## Calculated density, elastic constant C44, transverse speed of sound and maximum zone-centre phonon frequency without LO shift for crystals of space group R3m that contain nitrogen

We calculated the density, elastic constant C44, transverse speed of sound and maximum zone-centre phonon frequency without LO shift of 16 crystals of space group R3m that contain nitrogen with SevenNet-l3i5. The calculations were run in SevenNet, and the results are collected in the table below.

```
crystal    density (g/cm³)  C44 (GPa)  transverse speed of sound (km/s)  max. phonon at Γ, no LO shift (cm⁻¹)
Hf4VCN4               12.2      120.7                               3.0                                 618.5
TiWCN                 10.5       89.5                               2.9                                 655.6
HfVCN                 10.1      173.8                               3.8                                 660.5
VWN                   12.0       25.0                               1.8                                 468.1
Ti2SiN                 4.6       90.1                               4.3                                 480.5
Y2Sc2AlN5              5.0      107.0                               4.4                                 672.9
Zr2HfCrN4              8.6       88.5                               2.9                                 489.5
Ti2GaN                 5.7       53.9                               3.3                                 487.8
Y3GaInN5               6.4       73.5                               3.2                                 581.7
MgRuN2                 5.0       14.5                               2.1                                 587.0
Zr2Hf3B4N              9.3      139.4                               3.2                                 547.4
Zr2Hf2CN2              9.8       70.4                               3.0                                 586.6
Lu3GaInN5             10.3       77.8                               2.8                                 604.6
Ga7As5N2               5.3       23.5                               2.1                                 465.7
Hf4CrCN4              12.2       68.2                               2.4                                 565.8
TiWN                  11.4       37.9                               2.3                                 510.2
```

- Broadly, the transverse speed of sound follows the elastic constant C44: a higher elastic constant C44 mostly goes with a higher transverse speed of sound.
- Compare TiWCN with Ti2GaN: the elastic constant C44 of TiWCN is higher (89.5 GPa against 53.9 GPa), while its transverse speed of sound is lower (2.9 km/s against 3.3 km/s). This runs against the tendency.
- TiWCN and Ti2SiN have nearly the same elastic constant C44 (89.5 GPa and 90.1 GPa), but clearly different transverse speeds of sound: 2.9 km/s and 4.3 km/s.